The values in the table were not taken from experiment but calculated with PBEsol in the unnamed plane-wave code: they gave the substitution energy, distance to the site's neighbours and change in volume per atom of 9 point defects in crystals that contain hafnium.

```
crystal	crystal structure	defect	substitution energy (eV)	mean distance to neighbours (Å)	change in volume (%)
HfTa4C5	C2/m	B-doped, cell of 30 atoms	0.0	2.2494	0.544
Mg2HfGeO6	R3	Al-doped, cell of 40 atoms	3.8	1.9432	-1.769
Hf4WC5	R-3m	Ti-doped, cell of 30 atoms	0.3	2.2295	-1.072
HfNi2Si2	I4/mmm	Al-doped, cell of 25 atoms	1.1	2.4016	1.316
ZrHf3Nb4N8	P-6m2	B-doped, cell of 32 atoms	2.2	2.2393	0.977
Hf3Nb5N8	Pmm2	O-doped, cell of 32 atoms	-1.1	2.2529	0.171
HfNbCN	R3m	Zr-doped, cell of 28 atoms	-1.0	2.2638	0.987
HfN	rock salt	Ag-doped, cell of 54 atoms	5.0	2.3787	0.571
HfTi7N4	Amm2	C-doped, cell of 24 atoms	2.1	2.0951	0.759
```

The substitution energy was highest for Ag-doped HfN and lowest for O-doped Hf3Nb5N8, with values of 5.0 eV and -1.1 eV. Knowing the substitution energy of a crystal in this set did not tell us much about its distance to the site's neighbours. The defect energies were computed for neutral defects, with atoms exchanged with the pure elements.